## Point defects in crystals that contain hafnium: maximum gap near the Fermi level and maximum atomic spin moment

Below are maximum gap near the Fermi level and maximum atomic spin moment for 13 point defects in crystals that contain hafnium. The values come from PBE calculations run in SIESTA. The crystal structures were relaxed beforehand with PBEsol.

```
crystal     crystal structure                                      defect  max. gap near the Fermi level (eV)  max. spin moment of an atom (μB)
Hf3N4                   I-43d            N interstitial, cell of 29 atoms                               2.086                              0.22
Hf2SN2                   Immm            N interstitial, cell of 26 atoms                               1.519                              0.40
ZrHfO4                 I4_1md                Hf vacancy, cell of 23 atoms                               2.894                              0.61
Hf2SiSnO8                Imm2  Hf vacancy (site 1 of 2), cell of 23 atoms                               1.494                              0.57
ZrHf2Si3N8                 P1   N vacancy (site 1 of 8), cell of 27 atoms                               0.777                              0.20
Zr3HfO8                 P-4m2                                     12.5% N                               1.169                              0.67
HfGeO4                 I4_1/a                   N-doped, cell of 24 atoms                               2.717                              0.76
ZrHfGe2O8                 I-4                  Ga-doped, cell of 24 atoms                               3.950                              0.12
Zr2HfGeO8                  Pm                  Sc-doped, cell of 24 atoms                               3.981                              0.28
ZrHfTiGeO8                I-4           Li interstitial, cell of 25 atoms                               3.143                              0.39
HfSe2                       –         Se vacancy, sheet, cell of 35 atoms                               0.943                              0.00
HfO2                   P2_1/c                  La-doped, cell of 24 atoms                               4.005                              0.16
Hf2SiGeO8               I-4m2                  Ta-doped, cell of 48 atoms                               3.989                              0.58
```

0.76 μB for N-doped HfGeO4 is the largest maximum atomic spin moment listed. The smallest is 0.00 μB, for the Se vacancy in HfSe2. Here the maximum atomic spin moment varies without a clear connection to the maximum gap near the Fermi level. Split the table into the 9 crystals that contain oxygen and the rest. The mean maximum atomic spin moment is 0.46 μB in the first group and 0.21 μB in the second. Nearly equal maximum gap near the Fermi level (3.950 eV for Ga-doped ZrHfGe2O8, 3.989 eV for Ta-doped Hf2SiGeO8) comes here with clearly different maximum atomic spin moment, 0.12 μB against 0.58 μB.